The table below lists 9 crystals of space group C2/m together with their shear modulus and Debye temperature, all of which were calculated with MACE-MPA-0 in MACE.

| crystal | shear modulus (GPa) | elastic Debye temperature (K) |
|---|---|---|
| ZnTl2SnS4 | 13 | 169 |
| Zr3Hf2O10 | 90 | 508 |
| Ta4VC5 | 202 | 594 |
| V5WN6 | 107 | 588 |
| MoP2 | 89 | 523 |
| Fe2CoNi4Pd | 95 | 474 |
| Li2ZrNiO4 | 51 | 508 |
| Ca2CdC3N6 | 23 | 384 |
| Li4ZnGeO4 | 38 | 490 |

On the whole, the shear modulus and the Debye temperature rise together: where the shear modulus is higher, the Debye temperature is mostly higher too, with some exceptions. A counterexample is provided by Fe2CoNi4Pd, whose shear modulus of 95 GPa is higher than the 51 GPa of Li2ZrNiO4, while its Debye temperature (474 K) is nevertheless lower than the 508 K of Li2ZrNiO4. The two ends of the table in shear modulus are Ta4VC5, with 202 GPa, and ZnTl2SnS4, with 13 GPa, the former having the highest shear modulus and the latter the lowest shear modulus.